For 11 point defects in crystals that contain silicon, we calculated the defect formation energy, maximum shift of a host atom and outward shift of the neighbours with MACE-MPA-0 in MACE 0.3.16, and the results are gathered in the table below.

```
crystal        crystal structure                                                                              defect  defect formation energy (eV)  max. shift of a host atom (Å)  mean outward shift of neighbours (Å)
Hf4Ti2SiGeO16              P-4m2                                   Ti-on-Hf antisite (site 1 of 3), cell of 24 atoms                          3.08                          0.064                                -0.015
ZrSiC2                      P3m1                                   Si-on-Zr antisite (site 3 of 3), cell of 36 atoms                         -0.65                          0.241                                -0.229
HfSiO4                  I4_1/amd                                                 Si-on-Hf antisite, cell of 36 atoms                          7.23                          0.344                                -0.008
SiGe7Sn4                    P3m1                                   Si-on-Ge antisite (site 7 of 7), cell of 36 atoms                          0.19                          0.048                                -0.048
Si3GeSn2N8                    Pm                                           N vacancy (site 7 of 8), cell of 27 atoms                          0.71                          0.772                                 0.769
W3Si4Ge2                    Fmm2                           Si vacancy (next to 4 Ge, 1 Si and 5 W), cell of 26 atoms                          1.43                          0.209                                -0.027
SiSnC                       P3m1                                          C vacancy (next to 1 Si), cell of 23 atoms                          0.24                          0.360                                -0.360
Si3Ge5                     P-42m  Ge vacancy (next to 4 Ge), −1% biaxial strain in the (001) plane, cell of 31 atoms                          2.07                          0.333                                -0.332
Si3N4                       P31c                                    Si-on-N antisite (site 4 of 4), cell of 28 atoms                          4.20                          0.147                                 0.099
MgSi2B2                     Pnnm                                                        Mg vacancy, cell of 29 atoms                          1.80                          0.112                                 0.013
Si2GeN4                       Cc                                                        Ge vacancy, cell of 27 atoms                          8.39                          0.251                                 0.068
```

For this set of crystals, the defect formation energy and the maximum shift of a host atom vary without any clear link between them. For the 3 crystals that contain tin, the mean maximum shift of a host atom comes to 0.393 Å. The remaining crystals average 0.213 Å. For these energies, the defects are neutral and the pure elements serve as the source and sink of atoms.